Table 1 gives calculated values of densities of states near the Fermi level for 6 crystals of space group Pmm2 that contain antimony. The calculations used r2SCAN and were run in the unnamed code. The geometries used here come from an earlier relaxation with PBEsol. Mean atomic masses are fixed by the composition. They do not depend on the calculations.

```
crystal,DOS within 0.2 eV of the Fermi level (states/eV per atom),mean atomic mass (u)
In3Ag3SnSb,0.354,113.57
CuAuSb,0.340,127.43
Ag3AuBi3Sb,0.331,158.66
NbSn2SbO6,0.234,54.81
TaSn2SbO6,0.229,63.61
VSn2SbO6,0.210,50.61
```

Across the table, the density of states near the Fermi level is highest for In3Ag3SnSb and lowest for VSn2SbO6. The two values are 0.354 states/eV per atom and 0.210 states/eV per atom. The data show a tendency for the density of states near the Fermi level and the mean atomic mass to move together. A crystal with a higher density of states near the Fermi level mostly has a higher mean atomic mass. In3Ag3SnSb runs against this tendency when compared with Ag3AuBi3Sb. Its density of states near the Fermi level is higher, with 0.354 states/eV per atom as opposed to 0.331 states/eV per atom. Its mean atomic mass, however, is lower, with 113.57 u as opposed to 158.66 u. In the series VSn2SbO6 0.210 states/eV per atom, NbSn2SbO6 0.234 states/eV per atom, TaSn2SbO6 0.229 states/eV per atom, one element moves down a group while the rest stays fixed. The density of states near the Fermi level does not change in one direction along it.